**Films with (001) faces that contain oxygen: band gap, electron affinity and ionisation energy**

The band gap, electron affinity and ionisation energy shown for the following 8 films with (001) faces that contain oxygen were obtained by calculation, with HSE06@PBE as the method and GPAW as the code. These calculations start from structures that had already been relaxed with PBEsol.

| crystal | crystal structure | film | band gap (eV) | electron affinity (eV) | ionisation energy (eV) |
|---|---|---|---|---|---|
| Na2SO4(001) | Fddd | 12.3 Å | 6.63 | 1.752 | 8.4 |
| SiO2(001) | P4_32_12 | 7.0 Å | 5.48 | 3.971 | 9.4 |
| MgGeO3(001) | C2/c | 5.1 Å | 4.59 | 3.151 | 7.7 |
| HfO2(001) | rutile | 4.8 Å | 4.11 | 1.850 | 6.0 |
| SrO(001) | rock salt | 12.8 Å | 3.84 | 1.010 | 4.8 |
| GeO2(001) | Pbcn | 7.2 Å | 3.82 | 4.989 | 8.8 |
| MoPbO4(001) | I4_1/a | 9.0 Å | 3.76 | 3.874 | 7.6 |
| GeSnO4(001) | P2_1/c | 7.4 Å | 2.30 | 6.357 | 8.7 |

- As a rule, the electron affinity is larger where the ionisation energy is higher, though the trend is not strict.
- One exception is Na2SO4(001). Its ionisation energy of 8.4 eV is higher than the 7.6 eV of MoPbO4(001), but its electron affinity, 1.752 eV, is smaller than that of MoPbO4(001), 3.874 eV.
- The highest ionisation energy in the table belongs to SiO2(001), at 9.4 eV, and the lowest to SrO(001), at 4.8 eV.